**Crystals of two elements and their calculated c-axis phonon-limited resistivity at 300 K, c-axis Drude plasma energy and mean nearest-neighbour distance**

The c-axis phonon-limited resistivity at 300 K, c-axis Drude plasma energy and mean nearest-neighbour distance given below for 14 crystals of two elements come from calculations with r2SCAN in the unnamed plane-wave code.

```
crystal         c-axis phonon-limited resistivity at 300 K (μΩ cm)  c-axis Drude plasma energy (eV)  mean nearest-neighbour distance (Å)
HfB2 (P6/mmm)                                                  5.7                             4.70                               2.0441
Cu2Pd (I4/mmm)                                                 1.8                             7.28                               2.4973
CdPt (P4/mmm)                                                  2.7                             8.21                               2.8481
PdRu (P4/nmm)                                                 18.1                             5.24                               2.6382
WMo2 (I4/mmm)                                                  5.8                             8.06                               2.7332
Cu3Sn (I4/mmm)                                                 6.3                             7.55                               2.6956
CuRu5 (P-6m2)                                                 21.7                             4.82                               2.6097
NiCu2 (I4/mmm)                                                 3.0                             6.14                               2.4835
RhIr (R-3m)                                                    5.9                             9.67                               2.7000
CdPd (WC type)                                                 4.6                             7.35                               2.7985
TaN (P-62m)                                                   11.4                             3.22                               2.0814
Ti2Cu (I4/mmm)                                                28.1                             3.25                               2.6912
PtRu (WC type)                                                21.3                             6.53                               2.7088
V3Pd2 (I4/mmm)                                                40.9                             3.22                               2.5653
```

RhIr and PtRu differ little in mean nearest-neighbour distance, at 2.7000 Å and 2.7088 Å, but clearly in c-axis Drude plasma energy, at 9.67 eV and 6.53 eV. The mean nearest-neighbour distance and the c-axis Drude plasma energy broadly rise together: a larger mean nearest-neighbour distance usually comes with a higher c-axis Drude plasma energy. Ti2Cu and Cu2Pd run against this tendency. Although the mean nearest-neighbour distance of Ti2Cu is larger, 2.6912 Å as against 2.4973 Å, its c-axis Drude plasma energy (3.25 eV) is lower than that of Cu2Pd (7.28 eV).